# Calculated band gap on the k-point mesh and maximum atomic spin moment, crystals of space group P2_1/c

This entry records the band gap on the k-point mesh and maximum atomic spin moment of 17 crystals of space group P2_1/c. The values came from r2SCAN calculations run in VASP 6.6.1. Structures used here came from an earlier relaxation with PBE+U. Gaps under 0.1 eV are given as zero. Mean atomic mass was not a result of the runs. It was worked out from each formula.

| crystal | gap on the k-point mesh (eV) | max. spin moment of an atom (μB) | mean atomic mass (u) |
|---|---|---|---|
| MgV2Ni2O8 | 1.6 | 1.66 | 28.58 |
| V2Cu6O7 | 0.0 | 1.13 | 39.68 |
| Lu2MnNiO6 | 1.8 | 2.97 | 55.96 |
| MnZn2Bi2O8 | 0.0 | 2.85 | 56.28 |
| Mn2FeSbO6 | 0.6 | 4.52 | 38.35 |
| Cs6Mn2O7 | 1.1 | 2.62 | 67.96 |
| FeAu2F8 | 0.0 | 3.93 | 54.71 |
| Mg3MnSi2O8 | 2.9 | 4.55 | 22.29 |
| Cr3P2O8 | 1.0 | 3.74 | 26.61 |
| NaVAg2F6 | 1.0 | 1.86 | 40.37 |
| K2Na2V2O5 | 0.3 | 1.76 | 27.82 |
| Y2MgCrO6 | 0.3 | 2.02 | 35.01 |
| Cr3AgO2F6 | 1.4 | 2.88 | 34.15 |
| Na2FeCuF6 | 0.0 | 3.93 | 27.94 |
| CoSeO3F | 0.8 | 3.06 | 34.15 |
| TiMnCo2F10 | 0.9 | 4.57 | 29.33 |
| Ba2Sr2Mn2O7 | 2.1 | 3.63 | 51.67 |

Of the crystals in the table, TiMnCo2F10 had the largest maximum atomic spin moment (4.57 μB) and V2Cu6O7 the smallest maximum atomic spin moment (1.13 μB). No clear relation between the mean atomic mass and the maximum atomic spin moment was seen in this table. The 4 crystals that contain vanadium had a mean maximum atomic spin moment of 1.60 μB. The others had a mean of 3.48 μB. The mean atomic mass of K2Na2V2O5 (27.82 u) was close to that of Na2FeCuF6 (27.94 u). Their maximum atomic spin moment still differed clearly, at 1.76 μB against 3.93 μB.